# Properties of point defects in crystals that contain niobium: change in volume per atom and density of states near the Fermi level

Calculated values of change in volume per atom and density of states near the Fermi level are given below for 9 point defects in crystals that contain niobium. All calculations were performed with PBEsol in GPAW.

```
crystal      crystal structure                      defect  change in volume (%)  DOS within 0.4 eV of the Fermi level (states/eV per atom)
TaNbC2                   P-3m1  Cl-doped, cell of 32 atoms                 3.405                                                        0.4
Nb2SnC                P6_3/mmc   P-doped, cell of 32 atoms                 2.424                                                        0.5
Nb4SiC3               P6_3/mmc                      25% Sb                 1.780                                                        0.4
NbGeSb                  P4/nmm  Pb-doped, cell of 24 atoms                 0.583                                                        0.3
HfNbAlC                  P-3m1  Sc-doped, cell of 32 atoms                 0.208                                                        0.4
TiNb7N8                   Pmm2                    14.3% Ta                 0.116                                                        0.3
Ti2NbAl12Mo               Pmmm  Ga-doped, cell of 32 atoms                -0.026                                                        0.3
NbSn2                     Fddd                    12.5% Sb                -0.438                                                        0.5
Nb3Sn                    Pm-3n                      25% Zn                -1.975                                                        1.2
```

The change in volume per atom and the density of states near the Fermi level do not appear to be related in any clear way here. The largest change in volume per atom in the table is found for Cl-doped TaNbC2 (3.405 %), the smallest for Nb3Sn with 25% Zn (-1.975 %). The mean change in volume per atom is 1.954 % for the 4 crystals that contain carbon and -0.348 % for all others.